Worked example: density and volume per atom of crystals of two elements

Using WC as implemented in GPAW, the density and volume per atom were calculated for 7 crystals of two elements. The results are shown below. The mean atomic mass is not a result of the calculations. It follows directly from the chemical formula.

\begin{tabular}{lrrrr}
\hline
crystal & structure & density (g/cm³) & volume per atom (Å³) & mean atomic mass (u) \\
\hline
YIr2 & cubic Laves & 14.9 & 17.607 & 157.78 \\
AgAu & P4/mmm & 14.9 & 17.022 & 152.42 \\
CoW & CsCl type & 15.3 & 13.144 & 121.39 \\
Te3Se5 & Pm-3m & 6.4 & 25.154 & 97.21 \\
HfC & P6\_3/mmc & 10.8 & 14.621 & 95.25 \\
WB2 & P6/mmm & 13.0 & 8.716 & 68.49 \\
NbN & WC type & 8.3 & 10.633 & 53.46 \\
\hline
\end{tabular}

The largest volume per atom in the table is that of Te3Se5, at 25.154 Å³. At the other end stands WB2, with 8.716 Å³. On the whole, a larger volume per atom goes with a higher mean atomic mass in this table. Not every pair follows this. Although Te3Se5 has a larger volume per atom than AgAu (25.154 Å³ against 17.022 Å³), its mean atomic mass is lower (97.21 u against 152.42 u).